Calculated values of distance to the site's neighbours and density of states near the Fermi level are given for 8 point defects in crystals that contain oxygen. All calculations were carried out in VASP 6.6.1 at the PBE level.

\begin{tabular}{lrrrr}
\hline
crystal & crystal structure & defect & mean distance to neighbours (Å) & DOS within 0.4 eV of the Fermi level (states/eV per atom) \\
\hline
ZrTi2O & Cmmm & 12.5\% W & 3.0673 & 0.797 \\
LiAg2AsO4 & I-42m & Hg-doped, cell of 32 atoms & 2.5422 & 0.107 \\
KIr4O8 & I4/m & 12.5\% F & 2.2928 & 0.464 \\
TiO & P-62m & Zr-doped, cell of 36 atoms & 2.1801 & 0.205 \\
Ag5Pb2O6 & P-31m & Sn-doped, cell of 26 atoms & 2.1383 & 0.126 \\
AgO & P4\_2/mmc & N-doped, cell of 32 atoms & 2.1006 & 0.482 \\
Li2PtOsO6 & R-3 & Ta-doped, cell of 40 atoms & 1.9783 & 0.370 \\
LiNiO2 & I4\_1/amd & 25\% Ge & 1.9349 & 0.270 \\
\hline
\end{tabular}

- The distances to the site's neighbours and densities of states near the Fermi level in the table show no consistent connection.
- The smallest distance to the site's neighbours was calculated for LiNiO2 with 25% Ge, 1.9349 Å, whereas ZrTi2O with 12.5% W reaches the largest distance to the site's neighbours in the set, 3.0673 Å.
- The distance to the site's neighbours hardly distinguishes Sn-doped Ag5Pb2O6 from N-doped AgO, at 2.1383 Å and 2.1006 Å, whereas their densities of states near the Fermi level differ markedly, 0.126 states/eV per atom against 0.482 states/eV per atom.